This table gives calculated values of effective electron mass and band gap for 9 crystals of three elements. The calculations were done with optB88-vdW in VASP. These calculations start from crystal structures that had been relaxed with another method, namely PBE+D3(BJ). Unlike the other columns, the mean atomic mass is simply worked out from the formula of each crystal.

```
crystal  structure  electron mass (mₑ)  mean atomic mass (u)  band gap (eV)
In2SeS       P-6m2               0.087                 85.17            0.4
Al2SeS       P-6m2               0.504                 41.25            1.3
AlInSe3         Cm               0.365                 75.74            0.4
In2SeS      P6_3mc               0.096                 85.17            0.5
InCuCl4       P2/m               0.547                 53.36            0.5
PtSnS4        C2/m               0.400                 73.67            0.6
AlInS3          Cm               0.404                 47.60            1.0
MgB2Cl8      P-3m1               0.748                 29.96            3.5
CuBiCl4       C2/m               0.694                 69.05            0.7
```

Of the crystals in the table, MgB2Cl8 has the largest effective electron mass, at 0.748 mₑ, and In2SeS (P-6m2) has the smallest, at 0.087 mₑ. The mean atomic mass and the effective electron mass tend to move in opposite directions in this table, although not without exception. Compared with Al2SeS, CuBiCl4 has the higher mean atomic mass (69.05 u against 41.25 u), yet its effective electron mass of 0.694 mₑ is larger than the 0.504 mₑ of Al2SeS. Among the crystals in the table, 3 contain chlorine. Their mean effective electron mass is 0.663 mₑ, whereas the mean for the others is 0.309 mₑ.